Computed density and minimum direct gap for a set of crystals that contain zinc

Here we compare 14 crystals that contain zinc in terms of their density and minimum direct gap. The values were computed with PBEsol, using the unnamed plane-wave code.

| crystal | structure | density (g/cm³) | minimum direct gap (eV) |
|---|---|---|---|
| Zn2Cd2Te3Se | C2 | 5.787 | 0.766 |
| MgZn2S3 | Cmc2_1 | 3.430 | 2.451 |
| MgZn3O4 | Cm | 5.003 | 1.250 |
| MnZnO3 | R32 | 5.851 | 1.234 |
| Zn2CdSeS2 | Cmc2_1 | 4.892 | 1.426 |
| ZnAu2SiS4 | Pmn2_1 | 6.362 | 1.423 |
| ZnSnAsP | Cc | 5.102 | 0.329 |
| Zn2HgS3 | P1 | 6.228 | 1.012 |
| ZnCdSb2O7 | Imma | 6.691 | 0.861 |
| Zn3CdS4 | P3m1 | 4.424 | 1.524 |
| Zn5Cd5Te8S2 | Cm | 5.647 | 0.267 |
| Mg3ZnTe4 | P-43m | 4.213 | 1.842 |
| MgZn2CdS4 | P3m1 | 3.847 | 1.611 |
| ZnSiO3 | Cm | 4.731 | 1.093 |

Of the crystals in the table, MgZn2S3 has the largest minimum direct gap, at 2.451 eV, and Zn5Cd5Te8S2 the smallest, at 0.267 eV. There is a general tendency for the density to be lower where the minimum direct gap is larger. Compare ZnAu2SiS4 with ZnSnAsP. Although ZnAu2SiS4 has the larger minimum direct gap (1.423 eV versus 0.329 eV), its density of 6.362 g/cm³ is higher than that of ZnSnAsP, which is 5.102 g/cm³. If we separate out the 4 crystals that contain magnesium, their mean minimum direct gap comes to 1.788 eV, while the rest average 0.994 eV.

Calculations of this kind do not tell us whether all of these crystals can be made, and some of them exist only on paper.